Using LDA in GPAW, the electron affinity, band gap and ionisation energy were calculated for 12 sheets that contain sulfur, and these values make up the table below. All calculations were done on structures that had previously been relaxed with PBE.

```
crystal        electron affinity (eV)  band gap (eV)  ionisation energy (eV)
GaS                              4.09           2.18                    6.28
Sb2S3                            4.46           1.10                    5.57
Re2WS6                           4.57           0.35                    4.92
Bi2Te2S                          4.87           0.82                    5.69
Bi6Te6SeS2                       4.90           0.79                    5.69
Bi6Te6Se2S                       4.92           0.77                    5.69
Bi2Sb2Te3SeS2                    5.11           0.55                    5.66
Hf3Se2S4                         5.34           0.80                    6.14
BiSbSeS2                         5.52           0.51                    6.03
Bi4Se3S3                         5.59           0.75                    6.33
SiGeSn2Se4S4                     5.97           0.36                    6.33
ZrTiSnS6                         6.26           0.34                    6.60
```

- Of all the crystals in the table, GaS has the largest band gap at 2.18 eV, while ZrTiSnS6 has the smallest band gap at 0.34 eV.
- There is a tendency in the table for a larger electron affinity to go together with a smaller band gap, even if not every crystal fits it.
- One exception can be seen when comparing Hf3Se2S4 with Re2WS6. Although Hf3Se2S4 has the larger electron affinity (5.34 eV against 4.57 eV), its band gap of 0.80 eV is larger than that of Re2WS6, which is 0.35 eV.